The table below lists the minimum optical phonon frequency, maximum zone-centre phonon frequency without LO shift, density and mean nearest-neighbour distance of 6 crystals of space group R3m that contain arsenic, all calculated with rev-vdW-DF2 in CP2K 2026.2.

| crystal | min. optical phonon at Γ (cm⁻¹) | max. phonon at Γ, no LO shift (cm⁻¹) | density (g/cm³) | mean nearest-neighbour distance (Å) |
|---|---|---|---|---|
| Al5As3P2 | 55 | 441 | 3.1 | 2.423 |
| ScInAsCl | 46 | 364 | 3.8 | 2.641 |
| AlGaSbAs | 46 | 345 | 4.5 | 2.544 |
| GaInSbAs | 38 | 209 | 5.2 | 2.657 |
| GePbAs2 | 34 | 277 | 5.6 | 2.563 |
| As2Te2S | −31 | 216 | 5.7 | 2.785 |

The density is highest for As2Te2S (5.7 g/cm³) and lowest for Al5As3P2 (3.1 g/cm³). The minimum optical phonon frequency and the density mostly move in opposite directions here, with a higher minimum optical phonon frequency usually meaning a lower density.

A negative number in the frequency column should be read as an imaginary frequency. Where one appears, the structure cannot be stable in this form.